Listed: 11 crystals of space group I4_1md, with their volume per atom, elastic constant C44 and lattice parameter c from PET-MAD-S 1.6 calculations in UPET 0.3.1.

| crystal | volume per atom (Å³) | C44 (GPa) | c (Å) |
|---|---|---|---|
| NbBi | 23.05 | 57.41 | 12.613 |
| TaGe | 17.68 | 132.75 | 11.759 |
| NbAs | 17.56 | 91.50 | 11.700 |
| TaAs | 17.33 | 81.90 | 11.598 |
| TaSi | 16.86 | 112.91 | 11.541 |
| NaLuSeS | 22.41 | 32.36 | 11.521 |
| NbP | 15.98 | 97.24 | 11.434 |
| TaP | 15.68 | 96.98 | 11.319 |
| In2TeS2 | 31.76 | 13.14 | 11.040 |
| NbN | 10.91 | 194.84 | 10.337 |
| Ga2TeS2 | 25.87 | 23.69 | 10.205 |

The highest elastic constant C44 belongs to NbN, at 194.84 GPa. The lowest belongs to In2TeS2, at 13.14 GPa. The volume per atom tends to be smaller where the elastic constant C44 is higher. Counterexample: TaGe and TaP. Elastic constant C44: 132.75 GPa and 96.98 GPa. Volume per atom: 17.68 Å³ and 15.68 Å³. So TaGe has the higher elastic constant C44 and yet the larger volume per atom. The 3 crystals that contain sulfur have a mean elastic constant C44 of 23.06 GPa, the others one of 108.19 GPa.